## Electron affinity and band gap of films that contain arsenic: calculated values

This table gathers electron affinity and band gap for 9 films that contain arsenic. All of them came from PBE+D3(BJ) calculations run in CP2K 2026.2. The calculations started from structures that had already been relaxed with PBE.

| crystal | crystal structure | film | electron affinity (eV) | band gap (eV) |
|---|---|---|---|---|
| Al3Ga2SbAs4(11-20) | R3m | 4.1 Å | 3.57 | 1.707 |
| Al4GaAs5(11-20) | R3m | 4.1 Å | 3.76 | 1.880 |
| Al2In3Sb3As2(100) | Imm2 | 4.4 Å | 3.90 | 1.046 |
| GaInSbAs(11-20) | R3m | 8.8 Å | 3.91 | 0.744 |
| Ga3AlAs4(010) | Cm | 10.2 Å | 3.94 | 1.267 |
| Al3In2As3P2(11-20) | R3m | 8.2 Å | 4.08 | 1.310 |
| Al2Ga3As3P2(11-20) | R3m | 8.0 Å | 4.09 | 1.147 |
| Al3SbAsP(010) | Imm2 | 8.2 Å | 4.29 | 0.744 |
| In2AsP(11-20) | R3m | 6.4 Å | 4.44 | 0.629 |

Among these crystals, In2AsP(11-20) had the largest electron affinity, at 4.44 eV, and Al3Ga2SbAs4(11-20) the smallest, at 3.57 eV. Where the electron affinity was larger, the band gap was usually smaller. The tendency did not hold for Al3In2As3P2(11-20) and Al2In3Sb3As2(100). Although Al3In2As3P2(11-20) had the larger electron affinity, 4.08 eV against 3.90 eV, its band gap was larger (1.310 eV against 1.046 eV). The expected order also failed to hold for Al2Ga3As3P2(11-20) and GaInSbAs(11-20). It was Al2Ga3As3P2(11-20) that had the larger electron affinity, 4.09 eV against 3.91 eV, but the band gap of Al2Ga3As3P2(11-20) was larger, 1.147 eV against 0.744 eV for GaInSbAs(11-20). Although the electron affinity of GaInSbAs(11-20) (3.91 eV) was close to that of Ga3AlAs4(010) (3.94 eV), their band gaps differed markedly, at 0.744 eV and 1.267 eV. Among the 4 crystals that contain phosphorus, the electron affinity averaged 4.22 eV, against 3.82 eV among the rest.